Data on crystals of space group Pmmm: densities of states near the Fermi level

Calculations with PBEsol in GPAW gave the densities of states near the Fermi level listed here for 15 crystals of space group Pmmm. No calculation is needed for the mean atomic mass, which follows from the formula.

| crystal | mean atomic mass (u) | DOS within 0.2 eV of the Fermi level (states/eV per atom) |
|---|---|---|
| Al4Co2NiAg | 49.04 | 0.4 |
| PtGe3S4 | 67.65 | 0.3 |
| TiTaAl2 | 70.70 | 0.6 |
| HfTaV2Si4 | 71.71 | 0.6 |
| CoNiMo2 | 77.38 | 0.8 |
| NiPtS2 | 79.47 | 0.2 |
| Hf3Al5 | 83.80 | 0.5 |
| Lu2CoRhC2 | 89.30 | 0.5 |
| Ba2AuSbS4 | 90.20 | 0.3 |
| Ni2CuIr | 93.29 | 1.4 |
| InBi3N4 | 99.72 | 0.1 |
| HfTaW2Si4 | 104.93 | 0.5 |
| Ru3W | 121.76 | 0.9 |
| TiTaPtRu | 131.24 | 1.0 |
| Hg4TeSeS2 | 134.13 | 0.4 |

At 1.4 states/eV per atom, the density of states near the Fermi level of Ni2CuIr is the highest in the table. The lowest is that of InBi3N4, at 0.1 states/eV per atom. The mean atomic mass and the density of states near the Fermi level show no clear relation in this table. The mean density of states near the Fermi level is 0.3 states/eV per atom for the 4 crystals that contain sulfur and 0.7 states/eV per atom for the others.